Below are 6 crystals of space group R-3m that contain fluorine with their mean nearest-neighbour distance, density and band gap. We computed them with PBEsol, using VASP. The mean atomic mass was not computed. It is taken from each formula.

| crystal | mean nearest-neighbour distance (Å) | density (g/cm³) | band gap (eV) | mean atomic mass (u) |
|---|---|---|---|---|
| BaSiF6 | 1.84 | 4.5 | 7.64 | 35 |
| BaGeF6 | 1.94 | 4.9 | 5.80 | 40 |
| BaSnF6 | 2.08 | 5.1 | 4.92 | 46 |
| GdOF | 2.34 | 7.8 | 3.43 | 64 |
| PtPbF6 | 2.04 | 7.9 | 1.75 | 65 |
| LiIn4F5 | 2.48 | 6.2 | 0.00 | 56 |

The density and the band gap mostly run against each other: a higher density usually means a smaller band gap. Compare GdOF and LiIn4F5. GdOF has a higher density (7.8 g/cm³, against 6.2 g/cm³ for LiIn4F5), but a larger band gap (3.43 eV, against 0.00 eV). Of all crystals here, BaSiF6 has the largest band gap (7.64 eV) and LiIn4F5 the smallest band gap (0.00 eV). Going down the group gives a steady fall in band gap: BaSiF6 7.64 eV, BaGeF6 5.80 eV, BaSnF6 4.92 eV. Of the crystals, 3 contain barium. Their mean band gap is 6.12 eV, against 1.73 eV for the others.